Bulk modulus, formation energy and elastic constant C44 computed for crystals of three elements

10 crystals of three elements were calculated with PET-MAD-S 1.6 in UPET 0.3.1. The table gives their bulk modulus, formation energy and elastic constant C44.

| crystal | bulk modulus (GPa) | formation energy (eV/atom) | C44 (GPa) |
|---|---|---|---|
| Ti3W2Si3 (P6_3/mcm) | 182.78 | -0.6307 | 79.5 |
| Al5In2As7 (I-4m2) | 64.64 | -0.5352 | 45.7 |
| WSi3C4 (P3m1) | 223.84 | -0.0441 | 103.3 |
| Na3Li3As2 (P3m1) | 26.10 | -0.6219 | 7.3 |
| La2Be3As4 (P-6m2) | 63.31 | -0.7445 | 17.6 |
| SiGe4Sn3 (P-43m) | 54.77 | 0.0478 | 36.6 |
| Sc3CdC (Pm-3m) | 91.89 | -0.6320 | 72.2 |
| BaClF (P4/nmm) | 44.88 | -3.6670 | 19.7 |
| Ta4V3C7 (R-3m) | 241.13 | -0.6586 | 202.2 |
| HfTa3C4 (Pm-3m) | 251.74 | -0.8302 | 103.5 |

As a rule, the entries with higher elastic constants C44 also show higher bulk moduli. Counterexample: SiGe4Sn3, elastic constant C44 36.6 GPa, bulk modulus 54.77 GPa, against La2Be3As4, elastic constant C44 17.6 GPa, bulk modulus 63.31 GPa. The elastic constant C44 is higher for SiGe4Sn3, the bulk modulus lower. The elastic constant C44 ranges from 7.3 GPa for Na3Li3As2 to 202.2 GPa for Ta4V3C7. Mean elastic constant C44: 120.3 GPa for the 4 entries that contain carbon, 34.4 GPa for the rest.